The data cover 10 crystals that contain tin. Their volume per atom, bulk modulus and elastic constant C33 were computed in SevenNet at the SevenNet-l3i5 level.

```json
[
  {"crystal": "Ru4GeSn3 (R3)", "volume per atom (Å³)": 17.151, "bulk modulus (GPa)": 128.9, "C33 (GPa)": 227.8},
  {"crystal": "Ge3Sn3As8 (R3)", "volume per atom (Å³)": 26.600, "bulk modulus (GPa)": 26.1, "C33 (GPa)": 45.2},
  {"crystal": "Zr10AlSi6Sn (P-31m)", "volume per atom (Å³)": 18.940, "bulk modulus (GPa)": 122.2, "C33 (GPa)": 212.7},
  {"crystal": "Si2Ge3Sn (I-4m2)", "volume per atom (Å³)": 24.163, "bulk modulus (GPa)": 67.4, "C33 (GPa)": 95.5},
  {"crystal": "Ni4SiSn (P-6m2)", "volume per atom (Å³)": 12.368, "bulk modulus (GPa)": 178.3, "C33 (GPa)": 296.6},
  {"crystal": "Si5SnC6 (P31m)", "volume per atom (Å³)": 11.237, "bulk modulus (GPa)": 198.2, "C33 (GPa)": 423.2},
  {"crystal": "Si3Sn (P-4m2)", "volume per atom (Å³)": 23.961, "bulk modulus (GPa)": 61.7, "C33 (GPa)": 90.8},
  {"crystal": "SiGeSn2O6 (R3)", "volume per atom (Å³)": 14.905, "bulk modulus (GPa)": 34.9, "C33 (GPa)": 16.4},
  {"crystal": "TaNb3Ge4Sn2Sb2 (I4mm)", "volume per atom (Å³)": 19.075, "bulk modulus (GPa)": 132.3, "C33 (GPa)": 248.1},
  {"crystal": "CeSnO4 (I4_1/amd)", "volume per atom (Å³)": 15.473, "bulk modulus (GPa)": 131.3, "C33 (GPa)": 249.1}
]
```

The highest elastic constant C33 in the table belongs to Si5SnC6, at 423.2 GPa. The lowest belongs to SiGeSn2O6, at 16.4 GPa. In most cases, the crystal with the higher elastic constant C33 also has the higher bulk modulus. Some pairs break this pattern.

Ge3Sn3As8 and SiGeSn2O6 go against this tendency. Ge3Sn3As8 has the higher elastic constant C33 of the two (45.2 GPa against 16.4 GPa). Yet its bulk modulus is lower (26.1 GPa against 34.9 GPa). Split the table by whether the crystals contain germanium. The 5 that do have a mean elastic constant C33 of 126.6 GPa. The others average 254.5 GPa.